### Gap between filled and empty levels and maximum atomic spin moment of point defects in crystals that contain zirconium

The table below gives the gap between filled and empty levels and maximum atomic spin moment of 6 point defects in crystals that contain zirconium. All values were obtained from PW91 calculations carried out in SIESTA. The crystal structures used in these calculations had previously been relaxed with PBEsol.

```
crystal       crystal structure                                      defect  gap between filled and empty levels (eV)  max. spin moment of an atom (μB)
ZrS2                          –          S vacancy, sheet, cell of 35 atoms                                     0.000                              0.00
Zr3HfO8                   P-4m2                                    8.33% La                                     0.000                              0.08
ZrHfSi2O8                   I-4                  Cl-doped, cell of 24 atoms                                     0.067                              0.54
Zr3Ti2Pb5O15                 Cm                  Ga-doped, cell of 25 atoms                                     0.392                              0.58
ZrHfO4                     P2_1                                     12.5% N                                     0.384                              0.67
ZrHfTi2O8                 I-4m2  Ti vacancy (site 2 of 2), cell of 35 atoms                                     0.264                              0.72
```

Broadly speaking, the gap between filled and empty levels follows the maximum atomic spin moment: where one is larger, the other is usually larger. The Ti vacancy in ZrHfTi2O8 and Ga-doped Zr3Ti2Pb5O15 depart from this pattern: with 0.72 μB against 0.58 μB, the Ti vacancy in ZrHfTi2O8 has the larger maximum atomic spin moment, yet its gap between filled and empty levels of 0.264 eV is smaller than the 0.392 eV found for Ga-doped Zr3Ti2Pb5O15.